Computed effective hole mass and lattice parameter a of crystals of space group P312 that contain oxygen

The table lists effective hole mass and lattice parameter a for 7 crystals of space group P312 that contain oxygen, all calculated with SCAN+rVV10 in VASP.

| crystal | hole mass (mₑ) | a (Å) |
|---|---|---|
| GaBiSeO6 | 0.56 | 5.02 |
| GaBiTeO6 | 0.61 | 5.16 |
| SrMnSO6 | 2.21 | 4.75 |
| GaBiSO6 | 0.60 | 4.88 |
| SrMnWO6 | 1.93 | 5.07 |
| SrMnTeO6 | 2.70 | 5.07 |
| GaWBiO6 | 0.56 | 5.16 |

Replacing one element by the next one down its group does not shift the effective hole mass consistently: GaBiSO6 0.60 mₑ, GaBiSeO6 0.56 mₑ, GaBiTeO6 0.61 mₑ. For this set, effective hole mass shows no obvious dependence on lattice parameter a. Averaged over the 4 crystals that contain gallium, the effective hole mass is 0.58 mₑ. The remaining crystals average 2.28 mₑ.